Table of mean nearest-neighbour distance and band gap for crystals that contain cadmium

The following table gives the mean nearest-neighbour distance and band gap of 19 crystals that contain cadmium. The values are results of PBE+D3(BJ) calculations carried out in the unnamed code. The column of mean atomic mass derives from the formula alone, not from the calculations.

```
crystal              mean atomic mass (u)  mean nearest-neighbour distance (Å)  band gap (eV)
CaCdCu2Sn4O8 (I4mm)                    55                               2.1219          0.000
CdSnO3 (R-3)                           56                               2.1014          1.081
CdHgH3F (Amm2)                         56                               1.7815          1.234
Cd2Ge2P3Cl3 (C2/m)                     57                               2.5137          0.000
ZnCdBrCl3 (P3m1)                       61                               2.5945          3.104
CdCl2 (fluorite)                       61                               2.8193          1.560
CdCl2 (P-4m2)                          61                               2.4922          2.982
CdBrCl (Cm)                            76                               2.6970          2.908
CdBiClO2 (P2_1/m)                      78                               2.2563          2.989
Cd2AsCl (P3m1)                         84                               2.6196          0.000
CdSe5 (Pmn2_1)                         85                               2.4223          0.430
MgCd5Se6 (P3m1)                        88                               2.6249          0.828
ZnCd3Se4 (I-42m)                       90                               2.6208          0.689
Cd2AsBr (P3m1)                         95                               2.6433          0.000
Cd2AsI (P3m1)                         107                               2.6799          0.000
MgCd5Te6 (P3m1)                       113                               2.8111          0.931
ZnCd3Te4 (P-43m)                      114                               2.7171          0.819
CdSnSbI (Pmmn)                        120                               3.0654          0.000
CdTe5 (Pmna)                          125                               3.0091          0.000
```

Of the crystals in the table, CdSnSbI has the largest mean nearest-neighbour distance, at 3.0654 Å, and CdHgH3F the smallest, at 1.7815 Å. Sorting the table by mean atomic mass shows the mean nearest-neighbour distance increasing for the most part. A departure from this is found for ZnCd3Se4 and CdCl2 (fluorite). Although the mean atomic mass of ZnCd3Se4 is higher (90 u versus 61 u), its mean nearest-neighbour distance is smaller (2.6208 Å versus 2.8193 Å). For CdHgH3F and Cd2Ge2P3Cl3 the mean atomic mass is nearly equal (56 u, 57 u), while the mean nearest-neighbour distance differs markedly (1.7815 Å, 2.5137 Å).

These results do not indicate which of the crystals can be prepared. Some of them have so far existed only on paper.